### Crystals of space group P1: mean nearest-neighbour distance, density and formation energy

For 15 crystals of space group P1, the mean nearest-neighbour distance, density and formation energy listed here come from calculations with PBEsol, carried out in VASP 6.6.1. Unlike the other columns, the mean atomic mass needs no calculation of this kind, since it comes straight from the formula.

| crystal | mean nearest-neighbour distance (Å) | density (g/cm³) | formation energy (eV/atom) | mean atomic mass (u) |
|---|---|---|---|---|
| HfW3Se8 | 2.526 | 9.73 | −0.30 | 113.48 |
| Y2TaNbO8 | 2.029 | 6.84 | −3.27 | 48.30 |
| Zr3HfSe8 | 2.650 | 6.64 | −1.26 | 90.33 |
| Sr3CaIn2Pd4 | 2.889 | 6.55 | −0.65 | 95.83 |
| ZnCd6HgSe8 | 2.577 | 5.93 | −0.52 | 98.26 |
| La8Se3S5O4 | 2.593 | 5.76 | −2.68 | 78.62 |
| Al3Ga2In6BSb12 | 2.621 | 5.38 | 0.01 | 99.22 |
| Ga3In3As5P | 2.474 | 5.34 | −0.24 | 79.93 |
| Zn2Sn2SbAsP2 | 2.445 | 5.22 | −0.11 | 78.35 |
| Ga4SbAs2P | 2.431 | 5.17 | −0.26 | 72.68 |
| ZnCu2GeS4 | 2.257 | 4.48 | −0.48 | 49.17 |
| Al4B4Sb2As5P | 2.188 | 4.45 | 0.04 | 50.02 |
| MgHgSi2S5O | 2.161 | 4.38 | −0.82 | 45.74 |
| Mg4SiGe2SnN8 | 1.891 | 4.34 | −0.80 | 31.33 |
| Al6GaInAs8 | 2.464 | 4.18 | −0.38 | 59.11 |

In most cases, the crystals with the larger mean nearest-neighbour distance are also the ones with the higher mean atomic mass. Zr3HfSe8 and HfW3Se8 go against the tendency: Zr3HfSe8 has the larger mean nearest-neighbour distance of the two (2.650 Å against 2.526 Å), while its mean atomic mass is lower (90.33 u against 113.48 u). Of all the crystals listed, Sr3CaIn2Pd4 has the largest mean nearest-neighbour distance, namely 2.889 Å, and Mg4SiGe2SnN8 the smallest, namely 1.891 Å.